The table holds calculated Fermi velocity and density of states near the Fermi level for 17 crystals of space group P4/mmm. The method was PBE, and the program was Elk. The mean atomic mass is not a calculated result. It follows from the formula.

```
crystal  mean Fermi velocity (×10⁵ m/s)  mean atomic mass (u)  DOS within 0.2 eV of the Fermi level (states/eV per atom)
TiTaC2                             6.75                  63.2                                                      0.300
HfTaCN                             8.83                  96.4                                                      0.326
HfWC2                              7.59                  96.6                                                      0.360
NaBi                               9.67                 116.0                                                      0.402
MgIn                              12.57                  69.6                                                      0.406
IrW                                7.74                 188.0                                                      0.444
GaInTe2                            7.49                 109.9                                                      0.472
TiIrSi2                            4.37                  74.1                                                      0.525
TiRu2W                             4.36                 108.5                                                      0.740
TiRu2Mo                            4.25                  86.5                                                      0.775
CuW                                4.82                 123.7                                                      0.799
TiIn                               3.51                  81.3                                                      0.856
TaCu                               5.07                 122.2                                                      0.856
La2ZnRh                            3.79                 111.5                                                      0.889
TiAl                               3.66                  37.4                                                      0.916
CuPt                               4.02                 129.3                                                      0.925
La2ZnPt                            3.85                 134.6                                                      0.928
```

The Fermi velocity ranges from 3.51 ×10⁵ m/s for TiIn to 12.57 ×10⁵ m/s for MgIn. Crystals with a higher Fermi velocity mostly have a lower density of states near the Fermi level. Not every pair follows the trend. Take MgIn and TiTaC2, with a Fermi velocity of 12.57 ×10⁵ m/s and 6.75 ×10⁵ m/s. The density of states near the Fermi level values are 0.406 states/eV per atom and 0.300 states/eV per atom. So the density of states near the Fermi level of MgIn is higher, against the trend. The tendency fails for CuPt and TiIn too. For CuPt, the Fermi velocity is 4.02 ×10⁵ m/s. For TiIn, it is 3.51 ×10⁵ m/s. So CuPt has the higher Fermi velocity. But the density of states near the Fermi level of CuPt is 0.925 states/eV per atom, and that of TiIn is 0.856 states/eV per atom. The density of states near the Fermi level of CuPt is therefore higher. Take the 6 crystals that contain titanium. Their Fermi velocity is 4.48 ×10⁵ m/s on average. The remaining crystals average 6.86 ×10⁵ m/s.